# Table of mean nearest-neighbour distance and work function for films with (001) faces

Here we look at 9 films with (001) faces. The table shows their mean nearest-neighbour distance and work function. We calculated these values with r2SCAN+D3(BJ), using the unnamed code.

| crystal | crystal structure | film | mean nearest-neighbour distance (Å) | work function (eV) |
|---|---|---|---|---|
| W2MoSi6(001) | C222 | 19.8 Å | 2.5096 | 4.145 |
| TiSi2(001) | Fddd | 10.6 Å | 2.5105 | 3.696 |
| RuP3(001) | P-1 | 18.1 Å | 2.2138 | 5.231 |
| Ti2AlO5(001) | Cmcm | 4.8 Å | 1.8078 | 3.360 |
| InAu3Sb2(001) | I4/mmm | 8.6 Å | 2.7482 | 4.584 |
| SrSi2(001) | P4_132 | 9.8 Å | 2.6325 | 3.592 |
| TaAlSi(001) | – | 8 Å, Al at the surface | 2.6644 | 3.101 |
| TaSiGe(001) | – | 8 Å, Ge at the surface | 2.6446 | 4.182 |
| TaSi2(001) | – | 8 Å, Si at the surface | 2.5347 | 4.146 |

Does the work function depend on the mean nearest-neighbour distance here? The table gives no clear sign of it. The work function is largest for RuP3(001). Its value is 5.231 eV. The work function is smallest for TaAlSi(001). Its value is 3.101 eV. Now split the table into two groups. 6 crystals contain silicon. Their mean work function is 3.810 eV. The remaining crystals have a mean work function of 4.392 eV. Look at TaAlSi(001) and TaSiGe(001). They nearly share the same mean nearest-neighbour distance: 2.6644 Å against 2.6446 Å. But the work function of TaAlSi(001) is 3.101 eV, while that of TaSiGe(001) is 4.182 eV.